## Calculated refractive index at 193 nm and mean nearest-neighbour distance of crystals that contain arsenic

The table below lists the refractive index at 193 nm and mean nearest-neighbour distance of 16 crystals that contain arsenic, as calculated with PBEsol in VASP. The column for mean atomic mass requires no calculation, since it is determined by the formula.

```
crystal,refractive index at 193 nm,mean atomic mass (u),mean nearest-neighbour distance (Å)
ScAg2AsS4 (P2/m),1.38,57.98,2.5991
Ca2Cu2AsP (P-6m2),1.83,52.19,2.5758
AlGa3In2Sb3As3 (P1),0.82,87.99,2.5556
CsCd4AsN2 (P4/mmm),1.29,85.69,2.5480
Al2Ga3InSb3As3 (P1),0.83,80.67,2.5375
AlGaSbAs (Pmm2),0.83,73.35,2.5264
MgAs4 (P2_1/c),1.26,64.80,2.4842
AlAs (wurtzite),1.11,50.95,2.4574
GaAs (wurtzite),1.03,72.32,2.4480
CdSiAs2 (I-42d),1.24,72.58,2.4349
MgSiAs2 (I-42d),1.27,50.56,2.4250
ZnBePb2As4 (I-42m),0.98,98.56,2.4015
ZnBeSi2As4 (I-42m),1.30,53.78,2.2893
Mg2AsP7 (P1),1.62,34.04,2.2790
Al2AsN (Cm),1.89,35.72,2.0809
BAs (zinc blende),2.31,42.87,2.0688
```

The highest refractive index at 193 nm in the table belongs to BAs (2.31), the lowest to AlGa3In2Sb3As3 (0.82). In general, the higher the mean atomic mass, the lower the refractive index at 193 nm, with some exceptions. One departure from the trend concerns CsCd4AsN2 and AlAs. With a mean atomic mass of 85.69 u, CsCd4AsN2 lies above AlAs at 50.95 u, but its refractive index at 193 nm, 1.29, is higher than that of AlAs, 1.11. A distinction can be drawn between the 3 crystals that contain antimony, with a mean refractive index at 193 nm of 0.83, and the rest, with 1.42.